**Overview of films that contain iron with calculated net spin moment per atom and surface energy**

This table gives calculated values, not measured ones: the net spin moment per atom and surface energy of 13 films that contain iron, obtained with PBEsol in VASP.

```
crystal          crystal structure    film  net moment per atom (μB)  surface energy (J/m²)
Fe4Ni(110)                    I4/m  13.3 Å                      2.27                   2.99
Fe2Ni(010)                    Immm   5.1 Å                      2.09                   2.69
MnFeNiPt(110)                 P4mm  11.4 Å                      1.88                   2.28
FePd(10-10)              NiAs type   4.6 Å                      1.65                   1.76
FeCoPd(110)                   I4mm   9.7 Å                      1.63                   2.22
FeCo2Ni3(110)                 P4mm   5.2 Å                      1.41                   2.78
MnFeSeS(11-20)                 R3m   3.5 Å                      1.24                   0.44
RbFeS2(001)                   C2/c   4.8 Å                      0.72                   0.57
Be2Fe(10-10)              P6_3/mmc  10.8 Å                      0.62                   3.24
FeSb2(010)                    Pnnm   9.6 Å                      0.44                   1.21
FeCo2WP2(100)               Pmn2_1   3.6 Å                      0.42                   2.51
MnAl2FeSn2(001)              P-4m2  17.9 Å                      0.34                   1.01
FeNiB2(010)                 P2_1/m   9.0 Å                      0.09                   3.28
```

Fe4Ni(110) has the largest net spin moment per atom in the table, at 2.27 μB, and FeNiB2(010) the smallest, at 0.09 μB. Sorting by surface energy leaves the net spin moment per atom without a recognizable pattern. For the 5 crystals that contain nickel, the mean net spin moment per atom comes to 1.55 μB. The remaining crystals average 0.88 μB.